The table below lists the lattice parameter a, density and formation energy of 8 crystals of space group P-3m1 that contain nitrogen, all calculated with r2SCAN+rVV10 in VASP.

```
crystal   a (Å)  density (g/cm³)  formation energy (eV/atom)
Zr2SN2   3.6119            5.550                     -2.0892
AlP2N3   3.1006            2.998                     -0.0613
Ti3NO2   2.9650            5.436                     -2.4709
ZrMoN2   2.9602            8.091                     -1.0578
HfMoN2   2.9502           11.588                     -1.0861
ScBN2    2.9372            3.506                     -0.2437
TiMoN2   2.8556            7.294                     -1.2141
AlB2N3   2.7105            2.288                     -0.6781
```

If we sort the crystals by formation energy, the lattice parameter a values come out in no recognisable order. The largest lattice parameter a in the table belongs to Zr2SN2 (3.6119 Å). The smallest belongs to AlB2N3 (2.7105 Å). The series TiMoN2 2.8556 Å, ZrMoN2 2.9602 Å, HfMoN2 2.9502 Å changes only one element, moving down a group, but the lattice parameter a neither rises nor falls throughout.